### Computed values of volume per atom and minimum direct gap across crystals of two elements

For 15 crystals of two elements, the volume per atom and minimum direct gap were calculated with r2SCAN+D3(BJ) using VASP. The results are collected in the following table. The column for mean atomic mass is computed from the formula of each crystal and is independent of the method used.

| crystal | structure | volume per atom (Å³) | minimum direct gap (eV) | mean atomic mass (u) |
|---|---|---|---|---|
| H2O | C222_1 | 8.3 | 6.1 | 6 |
| Al2O3 | R3m | 8.9 | 5.2 | 20 |
| LiF | I4/mmm | 9.6 | 8.4 | 13 |
| LiC | Immm | 11.4 | 3.9 | 9 |
| MgSe | rock salt | 20.0 | 3.6 | 52 |
| MgCl2 | Pmma | 22.3 | 5.2 | 32 |
| ZrS2 | R-3m | 23.2 | 1.8 | 52 |
| As2Se3 | C2/m | 24.0 | 0.8 | 77 |
| TiCl4 | P2/c | 24.5 | 2.8 | 38 |
| ZrCl4 | P2/c | 27.3 | 4.0 | 47 |
| AsCl3 | P2_12_12_1 | 27.6 | 4.5 | 45 |
| BiSe2 | C2/m | 27.8 | 1.0 | 122 |
| TeCl | C2/m | 29.5 | 1.2 | 82 |
| GaTe | P6_3/mmc | 30.4 | 1.1 | 99 |
| AlTe | C2/m | 31.5 | 2.0 | 77 |

In general, the volume per atom is larger where the mean atomic mass is higher, with some exceptions. Not every pair follows the trend, however. MgSe has a higher mean atomic mass than TiCl4, with 52 u compared with 38 u, but its volume per atom of 20.0 Å³ is smaller than the 24.5 Å³ of TiCl4. Among the crystals in the table, 3 contain tellurium. Their mean volume per atom is 30.5 Å³, while that of the rest is 19.6 Å³.